# Volume per atom, formation energy, refractive index and effective hole mass for a set of crystals of space group I4_1/amd

Listed are 8 crystals of space group I4_1/amd and their volume per atom, formation energy, refractive index and effective hole mass. The calculations used PBE and were carried out in VASP 6.6.1.

```
crystal  volume per atom (Å³)  formation energy (eV/atom)  long-wavelength refractive index  hole mass (mₑ)
SnO2                   14.228                      −1.586                               2.1            4.38
NbBO4                   9.064                      −2.587                               2.4            1.90
TaBO4                   9.080                      −2.694                               2.3            1.89
BiVO4                  14.778                      −2.001                               2.4            0.89
CaCu2O2                13.645                      −1.405                               2.5            0.64
HfSiO4                 10.970                      −3.203                               2.0            2.38
ZrTiO4                 12.563                      −3.189                               2.3            3.21
TiO2                   11.703                      −3.071                               2.6            1.48
```

The refractive index is highest for TiO2, at 2.6, and lowest for HfSiO4, at 2.0. Crystals with a larger effective hole mass tend to have a lower refractive index. Compare SnO2 with HfSiO4. With 4.38 mₑ against 2.38 mₑ, SnO2 has the larger effective hole mass. Its refractive index, however, is higher, at 2.1 against 2.0.